This table gives the defect formation energy and maximum shift of a host atom of 7 point defects in crystals that contain indium. All values were calculated with PBEsol using VASP 6.6.1.

```
crystal     crystal structure                                                      defect  defect formation energy (eV)  max. shift of a host atom (Å)
GaInO3                    R-3                           Ga interstitial, cell of 41 atoms                          4.52                          1.401
InN               zinc blende                            O interstitial, cell of 33 atoms                          0.86                          0.569
AlGaIn2O4               P-3m1                   O vacancy (3-fold site), cell of 31 atoms                          5.14                          0.361
InGaZnO4                  R3m         O vacancy (next to 3 In and 1 Zn), cell of 27 atoms                          4.19                          0.271
Al3Ga2InP6                 Cm           In-on-Ga antisite (site 2 of 2), cell of 36 atoms                          0.52                          0.152
AlInSbP                  Pmm2                         In-on-Al antisite, cell of 32 atoms                          0.36                          0.147
GaIn3As3P                Pmm2  Ga-on-In antisite (next to 3 As and 1 P), cell of 32 atoms                         -0.21                          0.145
```

Crystals with a larger maximum shift of a host atom tend to have a higher defect formation energy as well, although the trend is not without exceptions. For the Ga interstitial in GaInO3 and the O vacancy in AlGaIn2O4, the trend is reversed: the Ga interstitial in GaInO3 has the larger maximum shift of a host atom of the two (1.401 Å and 0.361 Å), but the defect formation energy of the Ga interstitial in GaInO3 (4.52 eV) is lower than that of the O vacancy in AlGaIn2O4 (5.14 eV). The smallest maximum shift of a host atom in this set is that of the Ga-on-In antisite in GaIn3As3P (0.145 Å), and the largest is that of the Ga interstitial in GaInO3 (1.401 Å). Each defect is neutral. Atoms added or removed are exchanged with the pure elements, and the energies are given on that basis.